Band gap, density of states near the Fermi level, surface energy and work function of films that contain calcium

Listed here are 11 films that contain calcium, each with its band gap, density of states near the Fermi level, surface energy and work function as calculated in GPAW at the PBEsol level.

| crystal | crystal structure | film | band gap (eV) | DOS within 0.2 eV of the Fermi level (states/eV per atom) | surface energy (J/m²) | work function (eV) |
|---|---|---|---|---|---|---|
| Ca2GeSn(010) | Amm2 | 9.3 Å | 0.00 | 0.663 | 1.0 | 3.49 |
| CaSiGe(11-20) | R3m | 5.8 Å | 0.00 | 0.734 | 0.9 | 3.61 |
| Ca2MgZnPd(100) | Imm2 | 8.7 Å | 0.00 | 0.652 | 0.9 | 3.28 |
| CaN2(100) | I4/mmm | 8.9 Å | 0.00 | 0.561 | 0.7 | 2.59 |
| Ca2Cu(010) | Pnma | 4.1 Å | 0.00 | 0.777 | 0.7 | 2.78 |
| Ca2P(10-11) | R-3m | 3.5 Å | 0.00 | 0.747 | 0.6 | 3.00 |
| CaSi2(10-11) | R-3m | 9.7 Å | 0.00 | 0.534 | 1.0 | 3.94 |
| Ca2N(11-20) | R-3m | 8.9 Å | 0.00 | 0.359 | 0.9 | 2.36 |
| BaCa(110) | CsCl type | 13.1 Å | 0.00 | 1.680 | 0.4 | 2.47 |
| CaFe2AsP(100) | I4mm | 7.7 Å | 0.00 | 0.830 | 1.8 | 4.08 |
| Ca2AgGe(010) | Amm2 | 5.8 Å | 0.00 | 0.687 | 0.8 | 3.11 |

Sorting the table by work function shows the surface energy mostly rising with it, so crystals with a larger work function usually have a higher surface energy. One exception to this is Ca2P(10-11), which has a larger work function than Ca2N(11-20) (3.00 eV against 2.36 eV), yet its surface energy of 0.6 J/m² is lower than the 0.9 J/m² of Ca2N(11-20). The surface energy ranges from 0.4 J/m² for BaCa(110) up to 1.8 J/m² for CaFe2AsP(100).